Calculated volume per atom, net spin moment per atom and formation energy of crystals of four elements

The table below lists the volume per atom, net spin moment per atom and formation energy of 10 crystals of four elements, as calculated with PBE in VASP. It should be stated that the mean atomic mass follows from the formula alone and is not a calculated quantity.

```
crystal                 volume per atom (Å³)  net moment per atom (μB)  formation energy (eV/atom)  mean atomic mass (u)
Hf6Be9Ga6Ni8 (Fm-3m)                    12.6                      0.00                      −0.465                    70
SrCaIrO4 (I4mm)                         13.7                      0.09                      −1.925                    55
La2Ni2Pd7Sb3 (Cmcm)                     18.8                      0.00                      −0.635                   108
Sc3CoRh4C2 (P4/mbm)                     13.3                      0.00                      −0.442                    63
Sc2V2SiGe (P4mm)                        16.9                      0.15                      −0.627                    49
Li4FeCo3O8 (R-3m)                        8.2                      0.06                      −1.523                    24
Zr3Ti2NiSb3 (P6_3/mcm)                  19.6                      0.00                      −0.651                    88
NbFeSn2O6 (P4/mmm)                      12.7                      0.37                      −1.619                    48
V3Ru2MoB (Fd-3m)                        13.4                      0.00                      −0.065                    66
MnIn2FeO6 (R3)                          11.4                      0.70                      −1.448                    44
```

For the 3 entries that contain iron, the mean net spin moment per atom amounts to 0.38 μB, as against 0.03 μB for the remainder. In general, the higher the mean atomic mass, the smaller the net spin moment per atom, with some exceptions. One departure from the trend concerns Sc2V2SiGe and Li4FeCo3O8. With a mean atomic mass of 49 u, Sc2V2SiGe lies above Li4FeCo3O8 at 24 u, but its net spin moment per atom, 0.15 μB, is larger than that of Li4FeCo3O8, 0.06 μB.

It remains outside the scope of such calculations to show whether all these crystals can be made, and some are known only on paper.